# Calculated density and mean nearest-neighbour distance of crystals that contain nitrogen

The density and mean nearest-neighbour distance of 10 crystals that contain nitrogen were computed with VASP, using LDA, and are shown in the following table. Unlike the other columns, the mean atomic mass is taken from the formula, not from the calculations.

| crystal | structure | density (g/cm³) | mean nearest-neighbour distance (Å) | mean atomic mass (u) |
|---|---|---|---|---|
| B2AsN | P3m1 | 4.836 | 1.7101 | 28 |
| Al3B3Sb2N4 | Cm | 4.197 | 1.7350 | 34 |
| Ge3N4 | P31c | 5.317 | 1.8228 | 39 |
| AlAsN2 | P3m1 | 4.060 | 1.9064 | 32 |
| AlGaInN3 | P2_1 | 5.868 | 1.9311 | 42 |
| WN | wurtzite | 14.349 | 1.9806 | 99 |
| HfNb5N6 | C2/m | 9.586 | 2.1650 | 61 |
| Nb2CN | Pmm2 | 8.006 | 2.2288 | 53 |
| YScInN3 | Cmmm | 6.448 | 2.2707 | 48 |
| Al2In2Sb3N | R3m | 5.295 | 2.4405 | 83 |

- The mean nearest-neighbour distance ranges from 1.7101 Å for B2AsN to 2.4405 Å for Al2In2Sb3N.
- In most cases, the crystals with a larger mean nearest-neighbour distance are also those with a higher mean atomic mass.
- The tendency does not hold for YScInN3 and WN. With 2.2707 Å against 1.9806 Å, YScInN3 has the larger mean nearest-neighbour distance, but with 48 u against 99 u, its mean atomic mass is lower.

Whether each of these crystals can be made is not something these calculations answer. Some of them exist only on paper.